This table summarises the ionisation energy, minimum direct gap and mean nearest-neighbour distance of 14 films with (110) faces. Each value comes from an r2SCAN calculation run in the unnamed plane-wave code.

```
crystal          crystal structure                    film  ionisation energy (eV)  minimum direct gap (eV)  mean nearest-neighbour distance (Å)
HfO2(110)                        –  11 Å, O at the surface                     5.9                    4.479                                2.040
Cs4TlCl5(110)                   I4                  15.1 Å                     5.2                    4.588                                3.291
HfTiNi2Sn2(110)             Pmn2_1                   3.8 Å                     4.3                    0.281                                2.391
Li2SiO3(110)                Cmc2_1                  13.7 Å                     7.1                    5.327                                1.696
BeO(110)                  P4_2/mnm                   8.2 Å                     7.4                    6.028                                1.571
In2AsP(110)                  I-42d                   8.6 Å                     5.3                    1.381                                2.557
HgTe(110)              zinc blende                   9.2 Å                     5.1                    0.977                                2.768
AgGaS2(110)                      –   8 Å, S at the surface                     6.2                    2.163                                2.300
ThPdSn(110)           half-Heusler                  14.2 Å                     3.5                    0.194                                2.849
Sr2ZnAsP(110)               Cmc2_1                  16.3 Å                     2.8                    1.041                                2.654
GaInP2(110)                 Pmn2_1                   3.6 Å                     4.8                    0.548                                2.319
TiO2(110)                     Pbcn                   7.0 Å                     7.8                    3.371                                1.824
K2O(110)              antifluorite                   4.5 Å                     2.3                    1.239                                2.560
Ba2Sn3O8(110)                 C2/m                  11.4 Å                     5.1                    2.650                                2.117
```

At 3.291 Å, the mean nearest-neighbour distance of Cs4TlCl5(110) is the largest in the set. At the other end, BeO(110) has a mean nearest-neighbour distance of 1.571 Å. Crystals with a larger mean nearest-neighbour distance generally have a lower ionisation energy, although the trend is not without exceptions. Cs4TlCl5(110) and HfTiNi2Sn2(110) go against this tendency. Cs4TlCl5(110) has the larger mean nearest-neighbour distance (3.291 Å against 2.391 Å), yet its ionisation energy is higher (5.2 eV against 4.3 eV). A near-identical mean nearest-neighbour distance, 2.557 Å for In2AsP(110) and 2.560 Å for K2O(110), does not bring a similar ionisation energy. The values are 5.3 eV and 2.3 eV.